### Formation energy and maximum zone-centre phonon frequency without LO shift for a set of crystals of space group P4/mmm

For 11 crystals of space group P4/mmm, formation energy and maximum zone-centre phonon frequency without LO shift were computed at the PBEsol level using the unnamed code and are summarized in the table.

<table>
<tr><th>crystal</th><th>formation energy (eV/atom)</th><th>max. phonon at Γ, no LO shift (cm⁻¹)</th></tr>
<tr><td>BaCaTi2O6</td><td>-3.203</td><td>772</td></tr>
<tr><td>ZrHf2Pb3O9</td><td>-2.515</td><td>752</td></tr>
<tr><td>Ba2AlSbO6</td><td>-2.498</td><td>673</td></tr>
<tr><td>La2AlBiO6</td><td>-2.384</td><td>784</td></tr>
<tr><td>BaCaSn2O6</td><td>-2.231</td><td>789</td></tr>
<tr><td>MgTaPt2</td><td>-0.753</td><td>293</td></tr>
<tr><td>MnAl2Ir</td><td>-0.571</td><td>364</td></tr>
<tr><td>V2Ni2N</td><td>-0.459</td><td>707</td></tr>
<tr><td>La2CuAg</td><td>-0.153</td><td>118</td></tr>
<tr><td>NiW</td><td>0.046</td><td>225</td></tr>
<tr><td>Gd4BiSbC4</td><td>0.256</td><td>532</td></tr>
</table>

Crystals with a higher formation energy tend to have a lower maximum zone-centre phonon frequency without LO shift. BaCaSn2O6 deviates from this trend: its formation energy (-2.231 eV/atom) exceeds that of ZrHf2Pb3O9 (-2.515 eV/atom), yet its maximum zone-centre phonon frequency without LO shift (789 cm⁻¹) is higher than that of ZrHf2Pb3O9 (752 cm⁻¹). Mean maximum zone-centre phonon frequency without LO shift: 754 cm⁻¹ for the 5 crystals that contain oxygen, 373 cm⁻¹ for the rest. These calculations do not establish whether all of these crystals can be synthesised. Some are known only as computed structures.